### A table of band gaps for crystals that contain magnesium

For 6 crystals that contain magnesium, the band gaps were calculated with LDA in FLEUR MaX-R8.1, and the results are collected below. The calculations use crystal structures that had already been relaxed with another method, r2SCAN. The mean atomic mass needs no calculation of the crystal, since it follows from the formula alone.

```
crystal,band gap (eV),mean atomic mass (u)
MgCd3O4 (Pm-3m),0.000,53.19
MgCd2S3 (P6_3mc),1.380,57.55
MgSe (rock salt),1.648,51.64
LaMgScO4 (I4mm),2.681,38.88
MgH2 (rutile),3.394,8.77
Mg2SiGeO6 (C2/m),3.726,24.53
```

At 3.726 eV, the band gap of Mg2SiGeO6 is the largest in the table. At the other end stands MgCd3O4, whose band gap of 0.000 eV is the smallest. Crystals with a higher mean atomic mass tend to have a smaller band gap. Not every pair fits, however. Compared with MgCd3O4, MgCd2S3 has the higher mean atomic mass, 57.55 u against 53.19 u, and still its band gap of 1.380 eV is larger than the 0.000 eV of MgCd3O4.